**A look at films with (100) faces through their work function, surface energy and density of states near the Fermi level**

What follows is a table of 11 films with (100) faces. For each, the work function, surface energy and density of states near the Fermi level come from calculations with PBEsol, carried out in VASP 6.6.1.

<table>
<tr><th>crystal</th><th>crystal structure</th><th>film</th><th>work function (eV)</th><th>surface energy (J/m²)</th><th>DOS within 0.2 eV of the Fermi level (states/eV per atom)</th></tr>
<tr><td>Ba3Al2Si2(100)</td><td>Immm</td><td>6.4 Å</td><td>2.672</td><td>0.8</td><td>0.64</td></tr>
<tr><td>Hf2Pd(100)</td><td>I4/mmm</td><td>6.5 Å</td><td>3.546</td><td>2.2</td><td>0.73</td></tr>
<tr><td>TaWMo(100)</td><td>I4mm</td><td>7.9 Å</td><td>4.143</td><td>3.9</td><td>1.09</td></tr>
<tr><td>TiNbSi2Ge2(100)</td><td>C2</td><td>8.5 Å</td><td>4.295</td><td>1.9</td><td>0.58</td></tr>
<tr><td>Al6Ag(100)</td><td>C2/m</td><td>13.0 Å</td><td>4.355</td><td>1.2</td><td>0.43</td></tr>
<tr><td>YRu2P2(100)</td><td>I4/mmm</td><td>4.0 Å</td><td>4.379</td><td>2.2</td><td>0.76</td></tr>
<tr><td>Ca2CuCl2O2(100)</td><td>I4/mmm</td><td>9.6 Å</td><td>4.570</td><td>0.9</td><td>0.21</td></tr>
<tr><td>Cu2Sb(100)</td><td>P4/nmm</td><td>9.9 Å</td><td>4.621</td><td>1.0</td><td>0.29</td></tr>
<tr><td>InPd3(100)</td><td>I4/mmm</td><td>6.1 Å</td><td>4.774</td><td>1.6</td><td>0.76</td></tr>
<tr><td>PdSe2(100)</td><td>Pa-3</td><td>12.6 Å</td><td>4.906</td><td>0.4</td><td>0.46</td></tr>
<tr><td>PdPtSi2(100)</td><td>Pmn2_1</td><td>3.5 Å</td><td>4.913</td><td>1.4</td><td>0.64</td></tr>
</table>

As a rule of thumb, the surface energy follows the density of states near the Fermi level here. A crystal whose density of states near the Fermi level is higher mostly has a surface energy that is higher. Compare Ba3Al2Si2(100) and Al6Ag(100): the density of states near the Fermi level is higher for Ba3Al2Si2(100) (0.64 states/eV per atom, against 0.43 states/eV per atom), while the surface energy is lower (0.8 J/m², against 1.2 J/m²). The highest density of states near the Fermi level belongs to TaWMo(100) (1.09 states/eV per atom), while Ca2CuCl2O2(100) has the lowest (0.21 states/eV per atom).